Calculations with PET-OMAD-S in UPET were carried out for 14 films with (001) faces that contain carbon. The table gives the resulting mean nearest-neighbour distance and surface energy.

```
crystal       crystal structure    film  mean nearest-neighbour distance (Å)  surface energy (J/m²)
ZrC(001)              rock salt   7.1 Å                                2.272                   1.82
TiTa2C3(001)               Immm   9.4 Å                                2.133                   3.99
WC(001)                    Cmcm   7.4 Å                                2.031                   3.38
Hf2NbC3(001)             I4/mmm   6.8 Å                                2.204                   1.84
ZrTa2C3(001)               Immm  14.5 Å                                2.201                   4.09
W2C(001)                   Pbcn   7.8 Å                                2.077                   3.44
Hf3CN2(001)              I4/mmm  13.8 Å                                2.224                   1.23
ScC(001)              rock salt   4.6 Å                                2.287                   1.41
HfC(001)              rock salt  20.7 Å                                2.272                   1.91
MgC2(001)                I4/mmm  11.3 Å                                1.565                   1.06
Ta2NbC3(001)             I4/mmm  13.3 Å                                2.166                   1.55
Nb2CN(001)                 Pmmn   6.3 Å                                2.114                   1.97
Li2CO3(001)                C2/c   5.8 Å                                1.479                   0.20
LaC2(001)                I4/mmm  13.1 Å                                1.723                   0.74
```

No clear relation between the mean nearest-neighbour distance and the surface energy can be seen in this table. Although the mean nearest-neighbour distance is almost identical for TiTa2C3(001) (2.133 Å) and Nb2CN(001) (2.114 Å), the surface energy is 3.99 J/m² for the former and 1.97 J/m² for the latter. Of the crystals in the table, ScC(001) has the largest mean nearest-neighbour distance at 2.287 Å, and Li2CO3(001) the smallest at 1.479 Å.